Using VASP 6.6.1 with r2SCAN, I calculated the maximum atomic spin moment and density of states near the Fermi level of 16 manganese-doped crystals, and these are the values. I used structures that had been relaxed beforehand with PBEsol.

| crystal | crystal structure | defect | max. spin moment of an atom (μB) | DOS within 0.4 eV of the Fermi level (states/eV per atom) |
|---|---|---|---|---|
| Fe3Ge | P6_3/mmc | Mn-doped, cell of 24 atoms | 2.8 | 0.5 |
| Mo2C | P-31m | Mn-doped, cell of 27 atoms | 3.1 | 0.6 |
| FePd3 | Cu3Au type | Mn-doped, cell of 32 atoms | 4.1 | 0.7 |
| AlCoCu2 | P4mm | Mn-doped, cell of 32 atoms | 3.5 | 0.5 |
| Hf3TiC4 | Cmmm | Mn-doped, cell of 32 atoms | 2.9 | 0.1 |
| AlPt | P2_13 | Mn-doped, cell of 32 atoms | 3.7 | 0.2 |
| Fe3O4 | Fd-3m | Mn-doped, cell of 28 atoms | 4.4 | 0.6 |
| Fe5Si3 | P6_3/mcm | Mn-doped, cell of 32 atoms | 2.3 | 0.6 |
| TaNbCr4 | F-43m | Mn-doped, cell of 24 atoms | 3.6 | 0.8 |
| Fe2As | P4/nmm | Mn-doped, cell of 24 atoms | 2.7 | 0.8 |
| Fe11Si5 | Pm-3m | Mn-doped, cell of 32 atoms | 2.8 | 0.7 |
| Si | I4_1/amd | Mn-doped, cell of 32 atoms | 3.1 | 0.3 |
| SiGe3Sn4 | P3m1 | Mn-doped, +3% biaxial strain in the (0001) plane, cell of 32 atoms | 3.9 | 0.2 |
| ZnAl4Ni | I422 | Mn-doped, cell of 24 atoms | 2.5 | 0.4 |
| Ge2Sn | P3m1 | Mn-doped, cell of 24 atoms | 3.7 | 0.2 |
| W | Pm-3n | Mn-doped, cell of 32 atoms | 2.5 | 0.4 |

Knowing the density of states near the Fermi level of a crystal here says little about its maximum atomic spin moment. At the top of the range in maximum atomic spin moment is Mn-doped Fe3O4 with 4.4 μB, at the bottom Mn-doped Fe5Si3 with 2.3 μB.